For this exercise we calculated the density and lattice parameter c of 8 crystals of space group I-4 that contain nitrogen with SevenNet-l3i5+D3(BJ), using SevenNet, and collected the results in the table. The mean atomic mass is included for comparison. It is taken from the formula and does not depend on the calculations.

| crystal | density (g/cm³) | c (Å) | mean atomic mass (u) |
|---|---|---|---|
| BNO4 | 3.143 | 6.117 | 15 |
| AlNO4 | 2.612 | 6.567 | 17 |
| Si5GeN8 | 3.916 | 6.546 | 23 |
| GaNO4 | 3.674 | 6.536 | 25 |
| SiGe5N8 | 5.397 | 6.704 | 36 |
| Ge5SnN8 | 5.861 | 7.017 | 42 |
| HfGe5N8 | 6.413 | 6.962 | 47 |
| GaIn4N5 | 6.692 | 4.924 | 60 |

The mean atomic mass does not follow the lattice parameter c in any recognisable way in this set. Along BNO4 6.117 Å, AlNO4 6.567 Å, GaNO4 6.536 Å, where a single element is replaced by the next one down its group, the lattice parameter c does not move steadily in one direction.